The band gap, refractive index and static permittivity of crystals of two elements

The table lists the band gap, refractive index and static permittivity of 20 crystals of two elements, all calculated with r2SCAN+D3(BJ) in the unnamed plane-wave code.

```
crystal    structure  band gap (eV)  long-wavelength refractive index  static relative permittivity
TiO2        I4_1/amd           2.52                              2.45                            45
BaO        NiAs type           2.91                              2.05                            22
ZrO2        I4_1/amd           4.50                              2.03                            15
In2O3           R-3c           1.85                              2.11                            12
Cs2O            R-3m           1.53                              2.02                            11
WS2              R3m           1.15                              3.29                            11
CdP2          Pna2_1           1.62                              2.96                            10
AlAs     zinc blende           1.79                              2.86                            10
AlP      zinc blende           1.90                              2.71                             9
SrO         P6_3/mmc           3.07                              1.78                             9
CdS           P6_3mc           1.61                              2.34                             9
BP          wurtzite           1.13                              2.95                             9
TiO2          P6_222           3.93                              1.84                             8
BN       zinc blende           5.01                              2.11                             7
CN              Pnnm           4.16                              2.25                             6
MgS           P6_3mc           4.22                              1.94                             6
GeO2          P3_121           4.24                              1.73                             6
BeI2            Ibam           4.30                              1.90                             5
SiO2        P4_12_12           6.45                              1.50                             4
SiO2           I-42d           6.67                              1.48                             4
```

Crystals with a larger band gap mostly have a lower refractive index. The tendency does not hold for BN and SrO. The band gap of BN is larger (5.01 eV against 3.07 eV), but its refractive index is higher (2.11 against 1.78). TiO2 (I4_1/amd) and Cs2O also break the trend. The band gap of TiO2 (I4_1/amd) is larger (2.52 eV vs. 1.53 eV), but its refractive index is higher (2.45 vs. 2.02). The refractive index ranges from 1.48 for SiO2 (I-42d) to 3.29 for WS2. For the refractive index, the mean is 2.87 over the 3 crystals that contain phosphorus and 2.10 over all others.